**Calculation results for single layers that contain sulfur, band gap, electron affinity and ionisation energy**

Calculations with HSE06 in Quantum ESPRESSO 7.5 gave the band gap, electron affinity and ionisation energy of 10 single layers that contain sulfur. These values are collected in the table. The geometries were not relaxed in these runs. They had been relaxed with PBEsol before.

```
crystal,band gap (eV),electron affinity (eV),ionisation energy (eV)
Cs2S,1.92,0.77,2.69
BePS3,3.10,3.56,6.66
WMoS2O2,1.89,4.24,6.12
ZrHf2S6,1.76,5.14,6.90
CrCoS2Br2,1.40,5.24,6.64
ZrHf4TiS12,1.47,5.30,6.77
Hf2TiS6,1.27,5.36,6.63
TaRhS4,0.89,5.45,6.34
NbRhS4,0.90,5.46,6.36
MoS3,1.05,5.56,6.60
```

Crystals with a larger electron affinity mostly have a smaller band gap. MoS3 is an exception. Its electron affinity is larger than that of TaRhS4, 5.56 eV against 5.45 eV. Yet its band gap is larger, 1.05 eV against 0.89 eV. The band gap is largest for BePS3 and smallest for TaRhS4. The values are 3.10 eV and 0.89 eV.